**Formation energy, volume per atom and density of states near the Fermi level across a set of crystals of two elements**

The table below lists the formation energy, volume per atom and density of states near the Fermi level of 14 crystals of two elements. All values were calculated with PBEsol in GPAW.

```json
[
  {"crystal": "InPb (C2/m)", "formation energy (eV/atom)": 0.00, "volume per atom (Å³)": 27.6, "DOS within 0.2 eV of the Fermi level (states/eV per atom)": 0.45},
  {"crystal": "GaSb (I-4m2)", "formation energy (eV/atom)": -0.01, "volume per atom (Å³)": 22.8, "DOS within 0.2 eV of the Fermi level (states/eV per atom)": 0.38},
  {"crystal": "Zr3Hf (P6_3/mmc)", "formation energy (eV/atom)": 0.00, "volume per atom (Å³)": 22.2, "DOS within 0.2 eV of the Fermi level (states/eV per atom)": 0.93},
  {"crystal": "Ga4Te (P-42_1c)", "formation energy (eV/atom)": 0.04, "volume per atom (Å³)": 21.0, "DOS within 0.2 eV of the Fermi level (states/eV per atom)": 0.44},
  {"crystal": "YAl3 (Cu3Au type)", "formation energy (eV/atom)": -0.45, "volume per atom (Å³)": 18.8, "DOS within 0.2 eV of the Fermi level (states/eV per atom)": 0.32},
  {"crystal": "BiP6 (C2/m)", "formation energy (eV/atom)": 0.14, "volume per atom (Å³)": 18.4, "DOS within 0.2 eV of the Fermi level (states/eV per atom)": 0.40},
  {"crystal": "ZrP (P6_3/mmc)", "formation energy (eV/atom)": -1.50, "volume per atom (Å³)": 18.1, "DOS within 0.2 eV of the Fermi level (states/eV per atom)": 0.28},
  {"crystal": "AlAu (Pnma)", "formation energy (eV/atom)": -0.43, "volume per atom (Å³)": 17.1, "DOS within 0.2 eV of the Fermi level (states/eV per atom)": 0.23},
  {"crystal": "TaW3 (Fm-3m)", "formation energy (eV/atom)": -0.09, "volume per atom (Å³)": 16.1, "DOS within 0.2 eV of the Fermi level (states/eV per atom)": 0.39},
  {"crystal": "MgZn2 (cubic Laves)", "formation energy (eV/atom)": -0.14, "volume per atom (Å³)": 15.9, "DOS within 0.2 eV of the Fermi level (states/eV per atom)": 0.23},
  {"crystal": "ZnAg (P4/mmm)", "formation energy (eV/atom)": -0.06, "volume per atom (Å³)": 15.1, "DOS within 0.2 eV of the Fermi level (states/eV per atom)": 0.24},
  {"crystal": "RbC8 (P6/mmm)", "formation energy (eV/atom)": -0.07, "volume per atom (Å³)": 13.1, "DOS within 0.2 eV of the Fermi level (states/eV per atom)": 0.24},
  {"crystal": "CoSi2 (I4/mmm)", "formation energy (eV/atom)": -0.21, "volume per atom (Å³)": 11.8, "DOS within 0.2 eV of the Fermi level (states/eV per atom)": 0.35},
  {"crystal": "GeO2 (fluorite)", "formation energy (eV/atom)": -1.11, "volume per atom (Å³)": 9.0, "DOS within 0.2 eV of the Fermi level (states/eV per atom)": 0.03}
]
```

As a rule, crystals with a larger volume per atom also have a higher density of states near the Fermi level, though the rule does not hold in every case. AlAu does not follow this pattern. Its volume per atom of 17.1 Å³ is larger than the 11.8 Å³ of CoSi2, yet its density of states near the Fermi level, 0.23 states/eV per atom, is lower than that of CoSi2 (0.35 states/eV per atom). The crystal with the highest density of states near the Fermi level is Zr3Hf (0.93 states/eV per atom), and the one with the lowest density of states near the Fermi level is GeO2 (0.03 states/eV per atom).